Calculated volume per atom, transverse speed of sound, longitudinal speed of sound and Young's modulus of crystals of three elements

Listed: volume per atom, transverse speed of sound, longitudinal speed of sound and Young's modulus of 16 crystals of three elements. All values were calculated with PET-OMAD-S in UPET 0.3.1.

| crystal | structure | volume per atom (Å³) | transverse speed of sound (km/s) | longitudinal speed of sound (km/s) | Young's modulus (GPa) |
|---|---|---|---|---|---|
| AlBN2 | R3m | 8.204 | 6.678 | 11.59 | 372 |
| HfTi2B6 | R-3m | 8.896 | 5.686 | 8.66 | 510 |
| HfNb3C4 | Pm-3m | 11.291 | 4.049 | 7.09 | 383 |
| TaNbC2 | C2/c | 10.989 | 3.590 | 6.56 | 373 |
| InPO4 | I4_1/amd | 11.078 | 3.449 | 6.66 | 164 |
| InB3As4 | P-43m | 16.980 | 3.131 | 5.64 | 137 |
| Ca5Se4S | Immm | 24.641 | 3.026 | 5.10 | 83 |
| HfSn3O8 | Immm | 12.251 | 3.022 | 6.14 | 183 |
| W2S5O | I4/mmm | 22.645 | 2.895 | 5.88 | 112 |
| TaPdSi | Pnma | 14.697 | 2.547 | 5.07 | 205 |
| CsCdF3 | cubic perovskite | 17.796 | 2.137 | 4.12 | 68 |
| In6SbAs5 | Cm | 29.260 | 2.086 | 3.87 | 63 |
| RbIO3 | R3m | 17.805 | 1.918 | 3.16 | 43 |
| Na3BiSe4 | Cmmm | 25.117 | 1.718 | 3.15 | 37 |
| Cs2HF | P4/mmm | 27.701 | 1.460 | 2.65 | 23 |
| Hg4SeS3 | P-43m | 26.174 | 1.336 | 3.09 | 38 |

Longitudinal speed of sound: maximum for AlBN2 (11.59 km/s), minimum for Cs2HF (2.65 km/s). Where the transverse speed of sound is higher, the longitudinal speed of sound is mostly higher too.

InB3As4 and HfSn3O8 run against this. InB3As4 has the higher transverse speed of sound (3.131 km/s against 3.022 km/s), but its longitudinal speed of sound, 5.64 km/s, is lower than the 6.14 km/s of HfSn3O8. The 3 crystals that contain boron have a mean longitudinal speed of sound of 8.63 km/s, the others one of 4.81 km/s.